## Table of mean nearest-neighbour distance, energy above the bulk and band gap for sheets that contain antimony

The table below gives the mean nearest-neighbour distance, energy above the bulk and band gap of 16 sheets that contain antimony, as calculated with PBE+D3(BJ) in VASP.

| crystal | form | mean nearest-neighbour distance (Å) | energy above the bulk (J/m²) | band gap (eV) |
|---|---|---|---|---|
| InSb | single layer | 2.969 | 0.8 | 0.000 |
| CuSbPCl | 4 layers | 2.524 | 0.9 | 0.000 |
| SbAsTeSe2 | single layer | 2.771 | 0.5 | 0.810 |
| SbI3 | 2 layers | 3.025 | 0.2 | 2.088 |
| In2SbI | 3 layers | 2.937 | 0.3 | 0.220 |
| Bi3SbTe6 | 2 layers | 3.062 | 0.5 | 0.503 |
| SbBr3 | 3 layers | 2.759 | 0.2 | 2.365 |
| AlSb | 3 layers | 2.793 | 0.7 | 0.000 |
| Sb4SeS5 | 2 layers | 2.699 | 0.4 | 0.365 |
| Bi4Sb2Te9 | 2 layers | 3.055 | 0.5 | 0.478 |
| NbSbSe4 | 2 layers | 2.602 | 0.4 | 0.000 |
| AlIn3Bi2Sb2 | single layer | 2.887 | 0.8 | 0.000 |
| Al2SbAs | 4 layers | 2.611 | 0.5 | 0.000 |
| Sb2I3Cl3 | single layer | 2.818 | 0.2 | 2.430 |
| Sb2Se3 | 4 layers | 2.685 | 0.6 | 0.759 |
| GeSnSb4Te8 | 2 layers | 2.975 | 0.5 | 0.000 |

Where the energy above the bulk is higher, the band gap is mostly smaller. This does not hold for Sb2Se3 and NbSbSe4. The energy above the bulk of Sb2Se3 is higher (0.6 J/m² against 0.4 J/m²), but its band gap is larger, at 0.759 eV against 0.000 eV. For the 3 crystals that contain iodine, the mean band gap is 1.579 eV. For the remaining ones, it is 0.406 eV.